On the mean nearest-neighbour distance and density of elemental crystals

The table lists mean nearest-neighbour distance and density for 18 elemental crystals, calculated with PBE+D3(BJ) in VASP 6.6.1.

| crystal | structure | mean nearest-neighbour distance (Å) | density (g/cm³) |
|---|---|---|---|
| C | P6_3/mmc | 1.54 | 3.5 |
| P | R-3m | 2.30 | 3.4 |
| S | Pmma | 2.33 | 2.9 |
| Se | P3_221 | 2.44 | 5.4 |
| Se | Pmma | 2.67 | 5.9 |
| Ga | Fmmm | 2.68 | 6.2 |
| As | C2/m | 2.69 | 6.4 |
| Al | fcc | 2.82 | 2.8 |
| Sn | diamond | 2.85 | 5.6 |
| As | bcc | 2.87 | 6.8 |
| Au | fcc | 2.90 | 19.0 |
| Sb | Pm-3m | 3.06 | 7.0 |
| Cd | fcc | 3.11 | 8.7 |
| I | Fmmm | 3.19 | 5.2 |
| In | fcc | 3.33 | 7.3 |
| Ca | fcc | 3.84 | 1.7 |
| Ba | fcc | 4.41 | 3.8 |
| K | bcc | 4.47 | 0.9 |

In this set, the mean nearest-neighbour distance does not follow the density in any clear way. Of all entries, K has the largest mean nearest-neighbour distance, at 4.47 Å, and C the smallest, at 1.54 Å.